# Crystals that contain zirconium: volume per atom, density and formation energy

Below are volume per atom, density and formation energy for 9 crystals that contain zirconium. Every value is a calculated result. The calculations used PET-OMAD-S and were run in UPET 0.3.1.

| crystal | volume per atom (Å³) | density (g/cm³) | formation energy (eV/atom) |
|---|---|---|---|
| ZrZn3 (I4/mmm) | 15.973 | 7.468 | -0.23 |
| ZrTaGe2 (R-3m) | 18.566 | 9.334 | -0.45 |
| Zr4ZnPt (C2/m) | 19.524 | 8.864 | -0.46 |
| Zr3As (P6_3/mmc) | 19.532 | 7.409 | -0.49 |
| ZrCuSi2 (P4/nmm) | 15.085 | 5.805 | -0.62 |
| ZrTi2VN2 (Amm2) | 12.467 | 5.903 | -1.30 |
| Zr2Nb2VN5 (R3m) | 10.599 | 7.665 | -1.47 |
| Zr2HfN3 (P-6m2) | 11.599 | 9.615 | -1.93 |
| Zr3Hf2N5 (R-3m) | 11.620 | 10.013 | -1.97 |

As a rule, the volume per atom is larger in crystals whose formation energy is higher. The tendency does not hold for every pair. For ZrZn3, the formation energy is higher than for Zr3As (-0.23 eV/atom and -0.49 eV/atom), but the volume per atom is smaller (15.973 Å³ and 19.532 Å³). A further exception concerns Zr2Nb2VN5 and Zr3Hf2N5. Of the two, Zr2Nb2VN5 has the higher formation energy: -1.47 eV/atom compared with -1.97 eV/atom. Yet the volume per atom of Zr2Nb2VN5 is smaller than that of Zr3Hf2N5: 10.599 Å³ compared with 11.620 Å³. Of all crystals in the table, ZrZn3 has the highest formation energy, with -0.23 eV/atom. Zr3Hf2N5 has the lowest, with -1.97 eV/atom.